**Band gap, mean nearest-neighbour distance and electron affinity across films that contain oxygen**

Using VASP with r2SCAN, we calculated the band gap, mean nearest-neighbour distance and electron affinity of 7 films that contain oxygen. The table summarises these values.

| crystal | crystal structure | film | band gap (eV) | mean nearest-neighbour distance (Å) | electron affinity (eV) |
|---|---|---|---|---|---|
| ZnO(110) | rock salt | 15.1 Å | 0.6 | 2.0811 | 4.7 |
| CdO(110) | zinc blende | 5.4 Å | 1.0 | 2.1218 | 4.6 |
| GaAgO2(11-20) | R-3m | 4.5 Å | 1.2 | 1.9214 | 4.2 |
| ZnSiO3(11-20) | R3m | 7.8 Å | 3.4 | 1.7402 | 3.9 |
| NbVBi2O8(100) | I-4m2 | 3.7 Å | 3.7 | 1.8551 | 3.9 |
| CO2(100) | P4_12_12 | 8.1 Å | 5.3 | 1.3065 | 3.4 |
| Al2Si2O7(001) | C2/c | 4.4 Å | 4.5 | 1.6216 | 2.0 |

Among these crystals, CO2(100) has the largest band gap, at 5.3 eV, and ZnO(110) the smallest band gap, at 0.6 eV. Crystals with a larger electron affinity mostly have a smaller band gap, although this is a tendency rather than a strict rule. Compare CO2(100) with Al2Si2O7(001). Although the electron affinity of CO2(100) (3.4 eV) is larger than that of Al2Si2O7(001) (2.0 eV), the band gap of CO2(100) (5.3 eV) is larger than that of Al2Si2O7(001) (4.5 eV).